### Computed elastic constant C12 and longitudinal speed of sound of crystals that contain titanium

Below are 7 crystals that contain titanium with their elastic constant C12 and longitudinal speed of sound. Each value was calculated in VASP 6.6.1 with r2SCAN.

```json
[
  {"crystal": "ZrTiCN", "structure": "P4/mmm", "C12 (GPa)": 166, "longitudinal speed of sound (km/s)": 9.2},
  {"crystal": "Ti3TaC4", "structure": "Pm-3m", "C12 (GPa)": 144, "longitudinal speed of sound (km/s)": 8.7},
  {"crystal": "Ba2TiMoO6", "structure": "Fm-3m", "C12 (GPa)": 114, "longitudinal speed of sound (km/s)": 7.1},
  {"crystal": "PbTiO3", "structure": "P4mm", "C12 (GPa)": 104, "longitudinal speed of sound (km/s)": 4.0},
  {"crystal": "TiGeO4", "structure": "F-43m", "C12 (GPa)": 102, "longitudinal speed of sound (km/s)": 8.0},
  {"crystal": "Ba2ZrTiO6", "structure": "P4mm", "C12 (GPa)": 95, "longitudinal speed of sound (km/s)": 6.8},
  {"crystal": "TiO2", "structure": "P6_222", "C12 (GPa)": 62, "longitudinal speed of sound (km/s)": 6.6}
]
```

In most cases, the elastic constant C12 is higher where the longitudinal speed of sound is higher. This is a tendency, not a rule. Ba2ZrTiO6 is an exception. Its longitudinal speed of sound is higher than that of PbTiO3 (6.8 km/s against 4.0 km/s). Yet its elastic constant C12 is lower: 95 GPa against 104 GPa.